**A table of change in volume per atom and distance to the site's neighbours for point defects in crystals that contain arsenic**

We calculated the change in volume per atom and distance to the site's neighbours of 12 point defects in crystals that contain arsenic with PET-MAD-S 1.6, using UPET 0.3.1, and collected the results in the table.

| crystal | crystal structure | defect | change in volume (%) | mean distance to neighbours (Å) |
|---|---|---|---|---|
| In4Sb3As | P-43m | Se-doped, cell of 32 atoms | 0.717 | 2.809 |
| Sr2AsH | P4/mmm | Te-doped, −1% biaxial strain in the (001) plane, cell of 32 atoms | 1.052 | 3.408 |
| Cu3AsS4 | I-42m | Ge-doped, cell of 32 atoms | -0.316 | 2.250 |
| NbAs | I4_1md | Ta-doped, cell of 36 atoms | -0.049 | 2.624 |
| AlIn3As3P | R3m | 16.7% Mg | -0.597 | 2.607 |
| Ga3AlAs4 | Amm2 | 6.25% Si | -0.191 | 2.389 |
| GaInAs2 | P-4m2 | Mg-doped, cell of 32 atoms | -0.612 | 2.568 |
| BaPd2As2 | P4/mmm | 8.33% Sb | 1.243 | 2.771 |
| SnAs | rock salt | Ge-doped, cell of 32 atoms | 0.026 | 2.865 |
| CdAs2 | I4_122 | 25% Bi | 7.412 | 2.882 |
| Al2GaAs3 | P3m1 | 11.1% Si | -0.214 | 2.411 |
| SrCu4As2 | R-3m | 7.14% S | -0.091 | 2.384 |

The distance to the site's neighbours ranges from 2.250 Å for Ge-doped Cu3AsS4 up to 3.408 Å for Te-doped Sr2AsH. Where the distance to the site's neighbours is larger, the change in volume per atom is usually larger too.

SrCu4As2 with 7.14% S and AlIn3As3P with 16.7% Mg break the rule: AlIn3As3P with 16.7% Mg has a larger distance to the site's neighbours (2.607 Å against 2.384 Å) and still a smaller change in volume per atom (-0.597 % against -0.091 %). Take the 3 crystals that contain gallium. Their mean distance to the site's neighbours is 2.456 Å, against 2.733 Å for the others.